### Crystals that contain oxygen: mean nearest-neighbour distance, band gap and formation energy

The 12 crystals that contain oxygen in the table below are compared by their mean nearest-neighbour distance, band gap and formation energy. Every entry is a calculated value, obtained with PBEsol as implemented in VASP.

| crystal | mean nearest-neighbour distance (Å) | band gap (eV) | formation energy (eV/atom) |
|---|---|---|---|
| MgZnSi2O6 (R3) | 1.818 | 4.537 | -2.58 |
| Mg2Al3GaO8 (R-3m) | 1.934 | 4.412 | -2.88 |
| TaAlSi2O8 (I-4m2) | 1.686 | 3.850 | -2.84 |
| Al2Ga2GeO8 (Cm) | 1.829 | 2.989 | -2.37 |
| AlSbO4 (P3_121) | 1.781 | 2.640 | -1.93 |
| MgZn2Be2O5 (Cm) | 1.760 | 2.273 | -2.18 |
| MgSnO3 (Pnma) | 2.041 | 2.206 | -2.14 |
| Ta2Pb2O7 (Fd-3m) | 2.086 | 1.613 | -2.33 |
| CdSnSeO2 (P4/mmm) | 2.305 | 0.000 | -0.76 |
| MgCu2SiO4 (P-3m1) | 1.840 | 0.000 | -1.41 |
| MgHgO10 (C2/m) | 1.656 | 0.000 | 0.20 |
| Ba2MnCdO4 (P4/mmm) | 2.219 | 0.000 | -1.99 |

Among these crystals, MgHgO10 has the highest formation energy, at 0.20 eV/atom, and Mg2Al3GaO8 the lowest, at -2.88 eV/atom. Broadly speaking, formation energy and band gap move in opposite directions in this table. The trend fails for AlSbO4 against Ta2Pb2O7: AlSbO4 leads in formation energy (-1.93 eV/atom against -2.33 eV/atom), but its band gap is larger (2.640 eV against 1.613 eV). The 4 crystals that contain aluminium have a mean formation energy of -2.50 eV/atom, the others one of -1.65 eV/atom.